Calculated minimum direct gaps for crystals of space group I-42m that contain oxygen

Listed below are the minimum direct gaps of 12 crystals of space group I-42m that contain oxygen, as calculated with mBJ in VASP. For the geometry, we used structures that had already been relaxed with r2SCAN. Unlike the other columns, the mean atomic mass is simply worked out from the formula.

\begin{tabular}{lrr}
\hline
crystal & mean atomic mass (u) & minimum direct gap (eV) \\
\hline
Cs3TaO8 & 59.0 & 5.4 \\
ZrHf2SnO8 & 57.9 & 5.4 \\
NaLaSn2O6 & 49.5 & 3.7 \\
LaLuAl2O6 & 46.4 & 5.0 \\
ZrAl2PbO6 & 44.8 & 3.2 \\
NaLaZr2O6 & 44.0 & 4.2 \\
LuYAl2O6 & 41.4 & 5.3 \\
BaAl2SnO6 & 40.6 & 2.2 \\
VCu3O4 & 38.2 & 0.8 \\
CaHfAl2O6 & 36.9 & 4.7 \\
SrAl2SnO6 & 35.6 & 2.3 \\
NaLaTi2O6 & 35.4 & 3.0 \\
\hline
\end{tabular}

Crystals with a larger minimum direct gap mostly have a higher mean atomic mass as well. LuYAl2O6 and NaLaSn2O6 go against this tendency. With a minimum direct gap of 5.3 eV, LuYAl2O6 is above NaLaSn2O6 (3.7 eV), while the mean atomic mass of LuYAl2O6, 41.4 u, is lower than that of NaLaSn2O6, 49.5 u. ZrHf2SnO8 and LuYAl2O6 have nearly the same minimum direct gap (5.4 eV and 5.3 eV), but clearly different values of the mean atomic mass: 57.9 u and 41.4 u.